Calculated minimum optical phonon frequency, density and maximum zone-centre phonon frequency without LO shift for crystals of three elements

For 10 crystals of three elements I computed the minimum optical phonon frequency, density and maximum zone-centre phonon frequency without LO shift using PET-OMAD-S as implemented in UPET. The values are collected below.

| crystal | structure | min. optical phonon at Γ (cm⁻¹) | density (g/cm³) | max. phonon at Γ, no LO shift (cm⁻¹) |
|---|---|---|---|---|
| Hf5Nb3N8 | P2/m | -81.45 | 12.0 | 593.0 |
| TiVGe2 | Pmm2 | 91.36 | 6.9 | 348.6 |
| Al2InN3 | I-4m2 | 153.55 | 4.9 | 706.7 |
| HfTaC2 | R3m | 90.86 | 10.9 | 719.6 |
| Ta2NbRu3 | P4/mmm | 66.44 | 13.5 | 202.1 |
| CuAu2Sn3 | Cmc2_1 | 28.81 | 10.7 | 196.4 |
| TlAgTe | Pnma | 23.35 | 9.0 | 145.3 |
| Sc3Al2N5 | I4/mmm | 142.82 | 4.2 | 777.7 |
| VWSi2 | Pmm2 | 144.39 | 8.8 | 446.2 |
| WMoN2 | Pnnm | -150.89 | 12.9 | 634.6 |

- There is a tendency for the minimum optical phonon frequency to be lower in crystals whose density is higher, but it does not hold for every pair.
- An exception I find is HfTaC2, whose density (10.9 g/cm³) is higher than that of TlAgTe (9.0 g/cm³) while its minimum optical phonon frequency (90.86 cm⁻¹) is higher than that of TlAgTe (23.35 cm⁻¹).
- In this set the density is lowest for Sc3Al2N5 (4.2 g/cm³) and highest for Ta2NbRu3 (13.5 g/cm³).

A negative value in this table of phonon frequencies stands for an imaginary frequency. I take that to mean the structure is not stable in this form.